**Crystals that contain rubidium: calculated volume per atom, effective hole mass and formation energy**

Below are 15 crystals that contain rubidium with their volume per atom, effective hole mass and formation energy, as calculated using VASP with PBEsol. The column for mean atomic mass follows from each formula and is not an output of the calculations.

```
crystal               volume per atom (Å³)  hole mass (mₑ)  mean atomic mass (u)  formation energy (eV/atom)
Rb2LiSbI6 (Fm-3m)                     40.4             0.8                   106                      −1.136
CsRb3Pb4Br12 (Im-3m)                  40.3             0.1                   109                      −1.356
Rb4Br3Cl (Pm-3m)                      39.0             1.4                    77                      −1.882
Rb3I2Br (P4/mmm)                      38.9             0.9                    98                      −1.684
Rb2SeI3Cl3 (R3m)                      35.0             0.9                    82                      −1.020
RbLi3I4 (Pm-3m)                       33.8             0.7                    77                      −1.286
Cs3RbO2 (R-3m)                        33.3             2.1                    86                      −1.062
Rb2YTe2F (Cmmm)                       32.5             0.5                    89                      −1.582
CsRbS3 (Cmc2_1)                       31.0             2.9                    63                      −0.860
RbLiSe (P4/nmm)                       25.8             0.9                    57                      −1.200
RbNaLi2Se4 (P-3m1)                    25.1             0.9                    55                      −0.719
RbNaLi2Se4 (P-6m2)                    25.0             0.8                    55                      −0.720
RbAg2PS4 (I-42m)                      22.4             0.6                    58                      −0.488
CsRbMnHgF6 (P4/nmm)                   19.4             0.6                    59                      −2.366
Rb2CO3 (P6_3/mcm)                     17.0             2.7                    38                      −1.754
```

By and large, mean atomic mass increases along with volume per atom across these crystals. Compare Rb4Br3Cl with Rb2YTe2F. The volume per atom of Rb4Br3Cl is larger (39.0 Å³ against 32.5 Å³), yet its mean atomic mass (77 u) is lower than that of Rb2YTe2F (89 u). Likewise, RbNaLi2Se4 (P-3m1) shows a larger volume per atom than CsRbMnHgF6 (25.1 Å³ vs. 19.4 Å³), while its mean atomic mass is lower (55 u vs. 59 u).

These results say nothing about whether each crystal can be made. Several of the candidates exist only on paper.